This section reports calculated distance to the site's neighbours, change in volume per atom and density of states near the Fermi level for 8 point defects in crystals that contain silicon. All values come from PBEsol calculations carried out in the unnamed plane-wave code.

| crystal | crystal structure | defect | mean distance to neighbours (Å) | change in volume (%) | DOS within 0.4 eV of the Fermi level (states/eV per atom) |
|---|---|---|---|---|---|
| W3MoSi8 | P2/m | 12.5% In | 2.721 | 5.5 | 0.244 |
| Pd2PtIrSi4 | Pm | 25% Cd | 2.747 | 3.4 | 0.260 |
| Ti2Si3Ge | C222 | Al-doped, cell of 24 atoms | 2.848 | 1.1 | 0.399 |
| V3Si | Pm-3n | Ga-doped, cell of 32 atoms | 2.650 | 0.6 | 1.252 |
| Si7Ge4C | Cm | 8.33% Ga | 2.360 | -0.1 | 0.132 |
| ZrPtSi2 | Pmn2_1 | Cu-doped, cell of 32 atoms | 2.562 | -0.6 | 0.337 |
| Si7Ge4C3 | R3m | 8.33% P | 2.246 | -1.0 | 0.158 |
| Si5Sn | P-3m1 | B-doped, cell of 36 atoms | 2.184 | -2.4 | 0.086 |

The largest distance to the site's neighbours in the table belongs to Al-doped Ti2Si3Ge (2.848 Å). The smallest distance to the site's neighbours belongs to B-doped Si5Sn (2.184 Å). Crystals with a larger change in volume per atom tend, on the whole, to have a larger distance to the site's neighbours as well. One departure from the trend involves W3MoSi8 with 12.5% In and Al-doped Ti2Si3Ge. The change in volume per atom is 5.5 % for W3MoSi8 with 12.5% In and 1.1 % for Al-doped Ti2Si3Ge, whereas the distance to the site's neighbours is 2.721 Å and 2.848 Å respectively, so the distance to the site's neighbours of W3MoSi8 with 12.5% In is smaller despite its larger change in volume per atom.